**Calculated mean nearest-neighbour distance and minimum direct gap for films that contain arsenic**

For 16 films that contain arsenic, the mean nearest-neighbour distance and minimum direct gap were calculated at the PBE level using the unnamed code. The results are collected in the following table.

| crystal | crystal structure | film | mean nearest-neighbour distance (Å) | minimum direct gap (eV) |
|---|---|---|---|---|
| CsRb4Ca2As3(100) | I4/mmm | 5.5 Å | 3.28 | 0.2 |
| Cs6InAs3(010) | P2_1/m | 12.9 Å | 3.23 | 0.3 |
| In3Sb2As(010) | Imm2 | 13.8 Å | 2.74 | 0.2 |
| In3AsP2(11-20) | P3m1 | 8.5 Å | 2.57 | 1.1 |
| Al5Ga5In5Sb6As9(010) | – | 10 Å, Sb at the surface | 2.54 | 0.5 |
| GaInAs2(11-20) | R3m | 8.4 Å | 2.52 | 0.9 |
| Ga3SbAs2(11-20) | P3m1 | 10.4 Å | 2.51 | 0.7 |
| AlGaInAs3(010) | – | 10 Å, As at the surface | 2.51 | 0.9 |
| Ga2InAs3(010) | Imm2 | 12.5 Å | 2.50 | 0.7 |
| Al4BiSbAs2(11-20) | R3m | 4.3 Å | 2.49 | 1.8 |
| AlTlAsP(010) | Pm | 10.4 Å | 2.46 | 0.9 |
| Ga5As4P(11-20) | R3m | 6.0 Å | 2.44 | 0.7 |
| Al4SbAsP2(11-20) | R3m | 8.1 Å | 2.41 | 1.2 |
| Al2Ga2AsP3(010) | Cm | 3.9 Å | 2.32 | 2.1 |
| AlBAs2(11-20) | R3m | 13.0 Å | 2.17 | 0.8 |
| AlGaAsN(11-20) | P3m1 | 3.6 Å | 1.97 | 2.2 |

Averaged over the 8 crystals that contain aluminium, the minimum direct gap is 1.3 eV, compared with 0.6 eV for the remaining crystals. In general, the larger the minimum direct gap, the smaller the mean nearest-neighbour distance, although the trend is not strict. An exception: In3AsP2(11-20) has a larger minimum direct gap than Ga5As4P(11-20) (1.1 eV and 0.7 eV), but the mean nearest-neighbour distance of In3AsP2(11-20), 2.57 Å, is larger than that of Ga5As4P(11-20), 2.44 Å.